A table of formation energy and mean nearest-neighbour distance for crystals that contain yttrium

We report the formation energy and mean nearest-neighbour distance of 9 crystals that contain yttrium, calculated at the r2SCAN level with GPAW.

```
crystal     structure  formation energy (eV/atom)  mean nearest-neighbour distance (Å)
YScAl2As4      I4/mmm                       -0.86                                2.732
Y3InN4           C2/m                       -1.45                                2.407
YSb         CsCl type                       -0.96                                3.288
YAlO3        P6_3/mmc                       -3.53                                1.933
LuYCuOs         F-43m                       -0.30                                2.927
CsNaYTlCl6      F-43m                       -2.22                                2.852
LuYAgOs         F-43m                       -0.32                                2.988
Y3ScS4          Pm-3m                       -2.25                                2.730
YOs2         P6_3/mmc                       -0.35                                2.763
```

With -0.30 eV/atom, the formation energy of LuYCuOs is the highest in the set. At the other end, YAlO3 has -3.53 eV/atom. In general, formation energy and mean nearest-neighbour distance rise together in this set. An exception is YScAl2As4, whose formation energy of -0.86 eV/atom exceeds that of CsNaYTlCl6 (-2.22 eV/atom), yet whose mean nearest-neighbour distance (2.732 Å) is smaller than that of CsNaYTlCl6 (2.852 Å). On average, formation energy is -0.32 eV/atom for the 3 crystals that contain osmium and -1.88 eV/atom for the rest.